**Table of band gap, effective hole mass, effective electron mass and mean nearest-neighbour distance for crystals that contain oxygen**

The table below gives the band gap, effective hole mass, effective electron mass and mean nearest-neighbour distance of 11 crystals that contain oxygen, as calculated with r2SCAN in VASP. Whether each of these crystals can actually be prepared is not established by such calculations. Some are known only as theoretical structures.

| crystal | band gap (eV) | hole mass (mₑ) | electron mass (mₑ) | mean nearest-neighbour distance (Å) |
|---|---|---|---|---|
| LaSc3Bi2O9 (Cm) | 2.7 | 1.3 | 1.00 | 2.1571 |
| Tl2CO3 (C2/m) | 2.8 | 2.4 | 0.50 | 1.7770 |
| KYSn2O6 (Amm2) | 2.2 | 1.6 | 0.25 | 2.1323 |
| Na4GeO3 (Cc) | 2.3 | 1.9 | 1.62 | 2.0663 |
| YScBi2O6 (P3m1) | 2.5 | 0.6 | 0.53 | 2.2634 |
| SnSiO4 (P6_3) | 3.8 | 3.0 | 0.58 | 1.6661 |
| AlGa2InO6 (R3) | 3.4 | 1.6 | 0.28 | 1.9297 |
| Li7Mn4IrO12 (C2) | 0.6 | 3.5 | 2.40 | 1.9647 |
| ZnAg2SiSO3 (Pc) | 1.3 | 2.2 | 0.27 | 1.9363 |
| HfSiSn2O8 (R3m) | 3.5 | 3.2 | 0.70 | 1.7853 |
| CuBO2 (P2_1/c) | 1.8 | 2.6 | 1.19 | 1.4886 |

A tendency is apparent: the mean nearest-neighbour distance is mostly smaller in those crystals where the effective hole mass is larger. The tendency does not hold for Li7Mn4IrO12 and Tl2CO3. With an effective hole mass of 3.5 mₑ, Li7Mn4IrO12 lies above Tl2CO3 at 2.4 mₑ, yet the mean nearest-neighbour distance of Li7Mn4IrO12 is larger, with 1.9647 Å against 1.7770 Å. Another departure concerns HfSiSn2O8 and CuBO2. Although HfSiSn2O8 possesses the larger effective hole mass of the two, 3.2 mₑ as opposed to 2.6 mₑ, its mean nearest-neighbour distance of 1.7853 Å is larger than that of CuBO2, which is 1.4886 Å. The largest effective hole mass in the table belongs to Li7Mn4IrO12 (3.5 mₑ). The smallest is that of YScBi2O6 (0.6 mₑ). Taking separately the 3 crystals that contain silicon, one obtains a mean effective hole mass of 2.8 mₑ. The remaining crystals give 1.9 mₑ.